Computed change in volume per atom and distance to the site's neighbours of point defects in crystals that contain lanthanum

Calculated change in volume per atom and distance to the site's neighbours are given here for 9 point defects in crystals that contain lanthanum. The method is LDA, and the program is CP2K.

<table>
<tr><th>crystal</th><th>crystal structure</th><th>defect</th><th>change in volume (%)</th><th>mean distance to neighbours (Å)</th></tr>
<tr><td>LaCO</td><td>C2/m</td><td>Y-doped, cell of 24 atoms</td><td>-2.5</td><td>2.2752</td></tr>
<tr><td>LaMg3</td><td>Fm-3m</td><td>Zr-doped, cell of 32 atoms</td><td>-2.1</td><td>3.0234</td></tr>
<tr><td>LaCu2Ge2</td><td>I4/mmm</td><td>25% Si</td><td>-1.3</td><td>2.3704</td></tr>
<tr><td>La4Bi3</td><td>I-43d</td><td>Y-doped, cell of 28 atoms</td><td>-1.0</td><td>3.4320</td></tr>
<tr><td>La4Se3S3</td><td>Pmc2_1</td><td>8.33% Cl</td><td>-0.2</td><td>2.9955</td></tr>
<tr><td>LaMgNi4</td><td>F-43m</td><td>Cd-doped, cell of 24 atoms</td><td>0.4</td><td>2.9269</td></tr>
<tr><td>RbLaGe2O6</td><td>P4/mmm</td><td>8.33% N</td><td>1.0</td><td>1.9006</td></tr>
<tr><td>LaSb2As3</td><td>Amm2</td><td>16.7% Sn, +1.5% biaxial strain in the (10-10) plane</td><td>1.5</td><td>3.0150</td></tr>
<tr><td>LaNi5</td><td>P6/mmm</td><td>10% Zn</td><td>2.0</td><td>2.4111</td></tr>
</table>

Across this table, knowing the change in volume per atom of a crystal says little about its distance to the site's neighbours. At 2.0 %, LaNi5 with 10% Zn has the largest change in volume per atom in the table. At the other end stands Y-doped LaCO, with -2.5 %.